Results for crystals of space group Pmn2_1: maximum zone-centre phonon frequency without LO shift, Young's modulus and density

Listed below are 12 crystals of space group Pmn2_1 together with their maximum zone-centre phonon frequency without LO shift, Young's modulus and density, as obtained from calculations with SevenNet-l3i5 in SevenNet. Unlike the other columns, the mean atomic mass is derived from the formula alone and not from the calculations.

```
crystal,mean atomic mass (u),"max. phonon at Γ, no LO shift (cm⁻¹)",Young's modulus (GPa),density (g/cm³)
Pd2SiGe,78,325.03,83.5,8.17
TiNbO4,34,604.91,214.6,4.94
Co2AsP,56,345.55,152.6,7.49
NiPdSi2,55,366.51,100.4,6.72
Ni2SiGe,55,349.84,125.1,7.04
CoPtB2,69,710.90,189.2,11.87
MnCdS2,58,286.26,34.8,3.98
MnCoB2,34,647.24,275.6,6.99
MnCo2WP2,70,422.35,179.8,9.84
NiPdGe2,78,240.64,84.6,8.52
PdPtSiGe,101,358.81,81.6,10.38
NiIrSiGe,88,309.12,110.2,10.31
```

The Young's modulus ranges from 34.8 GPa for MnCdS2 to 275.6 GPa for MnCoB2. Ordering the crystals by maximum zone-centre phonon frequency without LO shift shows that the Young's modulus mostly follows. Those with a higher maximum zone-centre phonon frequency without LO shift usually have a higher Young's modulus. Against this tendency, PdPtSiGe has a higher maximum zone-centre phonon frequency without LO shift than NiIrSiGe (358.81 cm⁻¹ and 309.12 cm⁻¹) but a lower Young's modulus (81.6 GPa and 110.2 GPa). The comparison between NiPdSi2 and Co2AsP yields an additional exception, since NiPdSi2 combines the higher maximum zone-centre phonon frequency without LO shift (366.51 cm⁻¹ versus 345.55 cm⁻¹) with a Young's modulus that is lower than that of Co2AsP (100.4 GPa versus 152.6 GPa).